For 14 crystals of space group Cm we computed the minimum optical phonon frequency and transverse speed of sound with PET-MAD-S 1.6+D3(BJ) in UPET 0.3.1, and the results are collected in the table.

```
crystal      min. optical phonon at Γ (cm⁻¹)  transverse speed of sound (km/s)
Al2Ga2InN5                            118.50                               4.4
AlGa3P2N2                             112.03                               4.0
Al2Ga2InP5                             72.08                               3.5
BeCu2SiSeS3                            94.45                               3.2
Ga4SbAs2P                              57.62                               2.8
ZnCu2SiSeS3                            69.10                               2.7
AlIn2As2P                              63.18                               2.6
AlGaIn4As6                             43.92                               2.4
Al2Ga2InSb5                            41.85                               2.2
In4SbAs2P                              40.22                               2.1
AlGaIn2Sb4                             36.57                               2.1
GaIn5Sb4P2                             31.81                               2.1
Sb2Te2Se                               34.12                               1.7
MgZnCd4Te6                             28.24                               1.6
```

In the minimum optical phonon frequency column the two ends are Al2Ga2InN5 and MgZnCd4Te6: Al2Ga2InN5 has the highest minimum optical phonon frequency with 118.50 cm⁻¹, and MgZnCd4Te6 the lowest minimum optical phonon frequency with 28.24 cm⁻¹. Crystals with a higher transverse speed of sound tend to have a higher minimum optical phonon frequency as well, though this is not a strict rule. Compare Al2Ga2InP5 with BeCu2SiSeS3. Although Al2Ga2InP5 has a higher transverse speed of sound (3.5 km/s versus 3.2 km/s), its minimum optical phonon frequency is lower (72.08 cm⁻¹ versus 94.45 cm⁻¹). The 6 crystals that contain antimony have a mean minimum optical phonon frequency of 40.37 cm⁻¹, the others one of 75.19 cm⁻¹. A word of caution: whether each of these crystals can be made is not something these calculations show. Some exist only on paper.